Calculations with PET-OMat-S in UPET 0.3.1 give the minimum optical phonon frequency, shear modulus, mean nearest-neighbour distance and Poisson's ratio of 16 crystals of space group C2/m. The table collects the results.

\begin{tabular}{lrrrr}
\hline
crystal & min. optical phonon at Γ (cm⁻¹) & shear modulus (GPa) & mean nearest-neighbour distance (Å) & Poisson's ratio \\
\hline
W3Mo5N8 & 88 & 219.83 & 2.171 & 0.240 \\
HfTi5W2C8 & 69 & 183.43 & 2.173 & 0.224 \\
Ti2AlN3 & 197 & 170.38 & 2.048 & 0.232 \\
W3Mo2Si10 & 121 & 159.99 & 2.606 & 0.196 \\
W2MoSi4Ge2 & 150 & 143.22 & 2.620 & 0.204 \\
W6Mo & 98 & 139.20 & 2.754 & 0.291 \\
Sc2AlInN4 & 143 & 111.61 & 2.173 & 0.257 \\
NbWMo2 & 139 & 96.76 & 2.768 & 0.324 \\
Ta2NbWO8 & -105 & 76.52 & 2.036 & 0.329 \\
Li3TiAl2O6 & 176 & 72.83 & 1.984 & 0.268 \\
Fe3Ni2Pd & 83 & 61.20 & 2.489 & 0.328 \\
NiPd & 97 & 56.96 & 2.540 & 0.355 \\
Al5CoNi2Rh2 & 119 & 53.78 & 2.504 & 0.357 \\
TaCu5 & 71 & 43.06 & 2.546 & 0.367 \\
Al8Ge3C3 & -233 & 31.27 & 2.118 & 0.340 \\
Ba3MoO6 & 65 & 19.32 & 2.169 & 0.399 \\
\hline
\end{tabular}

Of all entries, W3Mo5N8 has the highest shear modulus (219.83 GPa). At the other end stands Ba3MoO6, with 19.32 GPa. An inverse trend is visible. Crystals with a higher Poisson's ratio mostly show a lower shear modulus. Not every pair follows this. W3Mo5N8 has a Poisson's ratio of 0.240, and W3Mo2Si10 one of 0.196. The shear modulus of W3Mo5N8 is higher, however, at 219.83 GPa compared with 159.99 GPa. Ti2AlN3 and W2MoSi4Ge2 also run against the tendency. With 0.232, the Poisson's ratio of Ti2AlN3 is higher than the 0.204 of W2MoSi4Ge2. The shear modulus of Ti2AlN3, at 170.38 GPa, is higher than that of W2MoSi4Ge2, at 143.22 GPa. By convention, imaginary phonon frequencies appear in the table with a negative sign. Such a frequency means that this form of the structure is not stable. Such calculations do not settle whether these crystals can all be made. Some have only been described on paper.